This table holds minimum direct gaps for 11 crystals that contain indium. The values come from LAK calculations in VASP 6.6.1. All calculations use structures relaxed earlier with rev-vdW-DF2. The mean atomic mass is not a calculated result but follows from the formula.

| crystal | structure | mean atomic mass (u) | minimum direct gap (eV) |
|---|---|---|---|
| InGe2BiTe5 | P3m1 | 123.01 | 0.8 |
| YInGe2Te5 | P3m1 | 109.67 | 0.8 |
| In2GeBi2Se7 | P-3m1 | 106.09 | 1.0 |
| InBiS2 | P3m1 | 96.98 | 1.9 |
| InAgBrCl | Amm2 | 84.51 | 2.4 |
| ScInPI | P4mm | 79.41 | 0.2 |
| In2GeBi2S7 | P-3m1 | 78.72 | 1.5 |
| InBN2 | Pmm2 | 38.41 | 0.5 |
| InBN2 | P3m1 | 38.41 | 0.3 |
| InB3N4 | Pmm2 | 25.41 | 0.8 |
| InB5N6 | Cm | 21.08 | 3.6 |

The minimum direct gap does not follow the mean atomic mass in any clear way here.